Point defects in crystals that contain carbon: calculated density of states near the Fermi level, distance to the site's neighbours and change in volume per atom

The following table summarizes the density of states near the Fermi level, distance to the site's neighbours and change in volume per atom calculated for 9 point defects in crystals that contain carbon, where every calculation used PBEsol in the unnamed code.

| crystal | crystal structure | defect | DOS within 0.4 eV of the Fermi level (states/eV per atom) | mean distance to neighbours (Å) | change in volume (%) |
|---|---|---|---|---|---|
| Ti2CN | Pmmn | 25% Pb | 0.40 | 2.7165 | 32.31 |
| Hf2CN | R-3m | 25% P | 0.25 | 2.4235 | 5.33 |
| Hf2Ta3NbC6 | Pm | F-doped, cell of 24 atoms | 0.29 | 2.4182 | 1.36 |
| HfWGeC | R3m | O-doped, cell of 28 atoms | 0.50 | 2.3470 | 1.23 |
| WMo3C4 | Imm2 | Nb-doped, cell of 32 atoms | 0.24 | 2.2199 | 0.56 |
| GePb2C | R3m | 14.3% N | 0.32 | 2.3998 | 0.46 |
| Fe3C | Pnma | 12.5% B | 0.97 | 2.0123 | 0.39 |
| Nb2Cr2CN | P4mm | O-doped, cell of 24 atoms | 0.45 | 2.1966 | 0.18 |
| Ta2VC3 | Immm | Ti-doped, cell of 30 atoms | 0.42 | 2.1639 | −0.70 |

The distance to the site's neighbours and the change in volume per atom tend to increase together, so that crystals whose distance to the site's neighbours is larger mostly show a larger change in volume per atom. For GePb2C with 14.3% N and O-doped HfWGeC the tendency does not hold. With 2.3998 Å, the distance to the site's neighbours of GePb2C with 14.3% N is larger than the 2.3470 Å of O-doped HfWGeC, yet its change in volume per atom, 0.46 %, is smaller than 1.23 %.